Calculated values only: Fermi velocity and density of states near the Fermi level of 10 crystals that contain tantalum, obtained with the unnamed plane-wave code at the r2SCAN level. Mean atomic mass follows from the chemical formula alone and is given for comparison.

\begin{tabular}{lrrrr}
\hline
crystal & structure & mean Fermi velocity (×10⁵ m/s) & DOS within 0.2 eV of the Fermi level (states/eV per atom) & mean atomic mass (u) \\
\hline
TiTa3 & Cmmm & 3.5 & 1.529 & 147.7 \\
Ta2CoRu & P4/mmm & 3.7 & 0.587 & 130.5 \\
TaWC2 & P3m1 & 3.8 & 0.575 & 97.2 \\
Ta2CN & P3m1 & 3.7 & 0.524 & 97.0 \\
TaAlCN & P3m1 & 2.7 & 0.443 & 58.5 \\
TaMoCS & P3m1 & 5.4 & 0.424 & 80.2 \\
TaW2Mo & F-43m & 7.6 & 0.401 & 161.1 \\
TaCuW2 & P4mm & 3.8 & 0.395 & 153.0 \\
ZrTaC2 & P-4m2 & 6.0 & 0.328 & 74.0 \\
ZrTaCN & P3m1 & 5.1 & 0.196 & 74.5 \\
\hline
\end{tabular}

Of all entries, TaW2Mo has the highest Fermi velocity (7.6 ×10⁵ m/s) and TaAlCN the lowest (2.7 ×10⁵ m/s). Broadly, where the Fermi velocity is higher, the density of states near the Fermi level is lower. TaW2Mo and ZrTaCN go against this: TaW2Mo has the higher Fermi velocity (7.6 ×10⁵ m/s against 5.1 ×10⁵ m/s), yet its density of states near the Fermi level is higher, 0.401 states/eV per atom against 0.196 states/eV per atom. Ta2CoRu is a further exception: its Fermi velocity of 3.7 ×10⁵ m/s is higher than the 2.7 ×10⁵ m/s of TaAlCN, yet its density of states near the Fermi level, 0.587 states/eV per atom, is higher than that of TaAlCN (0.443 states/eV per atom).